In this example, the unnamed code and r2SCAN were used to calculate the gap between filled and empty levels, change in volume per atom and substitution energy for 10 selenium-doped crystals, and the results are collected in the table below.

| crystal | crystal structure | defect | gap between filled and empty levels (eV) | change in volume (%) | substitution energy (eV) |
|---|---|---|---|---|---|
| GeN2 | Pa-3 | Se-doped, cell of 24 atoms | 0.00 | 10.88 | 6.33 |
| Al4SbAs2P | P-42m | Se-doped, cell of 64 atoms | 0.00 | 0.28 | 0.54 |
| Ga6PN5 | Cm | Se-doped, cell of 24 atoms | 0.00 | 6.73 | 2.34 |
| HgP4 | P2_1/c | Se-doped, cell of 30 atoms | 0.00 | 0.56 | 0.82 |
| Y3BiO3 | C2/m | Se-doped, cell of 28 atoms | 0.46 | 4.30 | 3.52 |
| ZnSnP2 | I-42d | Se-doped, cell of 40 atoms | 0.95 | 0.04 | 2.56 |
| NbAu3Te4 | P-43m | Se-doped, cell of 32 atoms | 1.15 | -0.63 | -0.19 |
| SiB3 | Imma | Se-doped, cell of 64 atoms | 1.20 | 0.94 | 0.40 |
| MgZn2Cd2S5 | R3m | Se-doped, cell of 40 atoms | 2.07 | 0.73 | 0.48 |
| Ga2S3 | P6_1 | Se-doped, cell of 30 atoms | 2.27 | 0.74 | 0.28 |

A quick scan shows that the substitution energy ranges from -0.19 eV for Se-doped NbAu3Te4 up to 6.33 eV for Se-doped GeN2. One trend stands out: when the substitution energy is higher, the gap between filled and empty levels is in most cases smaller. Not every pair follows it. Compare Se-doped ZnSnP2 and Se-doped Al4SbAs2P: the substitution energy of Se-doped ZnSnP2 is 2.56 eV, that of Se-doped Al4SbAs2P is 0.54 eV, but for the gap between filled and empty levels we find 0.95 eV for Se-doped ZnSnP2 and 0.00 eV for Se-doped Al4SbAs2P, so the gap between filled and empty levels of Se-doped ZnSnP2 is larger. A note on the defects: they are neutral, and their energies are for atoms exchanged with the pure elements.